Results for crystals that contain tin: density, mean nearest-neighbour distance and maximum zone-centre phonon frequency without LO shift

This table gives computed density, mean nearest-neighbour distance and maximum zone-centre phonon frequency without LO shift for 15 crystals that contain tin. The calculations used MACE-MPA-0 as implemented in MACE.

| crystal | structure | density (g/cm³) | mean nearest-neighbour distance (Å) | max. phonon at Γ, no LO shift (cm⁻¹) |
|---|---|---|---|---|
| AuPd2Sn | P-6m2 | 11.9 | 2.74 | 179.17 |
| SrZrSnPbO6 | P4/mmm | 6.9 | 2.24 | 734.50 |
| HfSnS4 | Cm | 4.6 | 2.48 | 350.57 |
| BaSrHfSnO6 | P4_2/mmc | 7.1 | 2.25 | 760.67 |
| Ni3Pd3Sn2 | Pmm2 | 10.3 | 2.67 | 209.57 |
| Sn2SO3 | R-3m | 5.1 | 2.21 | 488.68 |
| Ge3Sn4Pb | Pm | 6.0 | 2.64 | 195.09 |
| BaSrReSnO6 | P3m1 | 5.2 | 2.10 | 753.78 |
| MgCd2SnO4 | Pmm2 | 5.4 | 2.10 | 523.91 |
| CoAuSn | I4/mmm | 11.8 | 2.67 | 183.96 |
| Fe3Mo3Sn2 | Amm2 | 9.2 | 2.59 | 186.64 |
| Si2GeSnSe8 | P3 | 3.1 | 2.33 | 340.58 |
| NiSnC | half-Heusler | 7.4 | 2.40 | 249.32 |
| Li4InAu2Sn | R3m | 7.8 | 2.82 | 330.81 |
| Ni6Cu2AuSn3 | P-3m1 | 10.3 | 2.57 | 206.93 |

The density spans from 3.1 g/cm³ for Si2GeSnSe8 to 11.9 g/cm³ for AuPd2Sn. Crystals with a higher density tend to have a larger mean nearest-neighbour distance. The trend is not strict.

The trend does not hold for SrZrSnPbO6 and HfSnS4. SrZrSnPbO6 has a density of 6.9 g/cm³, which is higher than the 4.6 g/cm³ of HfSnS4. Its mean nearest-neighbour distance of 2.24 Å is still smaller than the 2.48 Å of HfSnS4. We separate the 4 crystals that contain gold from the rest. Their mean density is 10.5 g/cm³, against 6.4 g/cm³ for the others.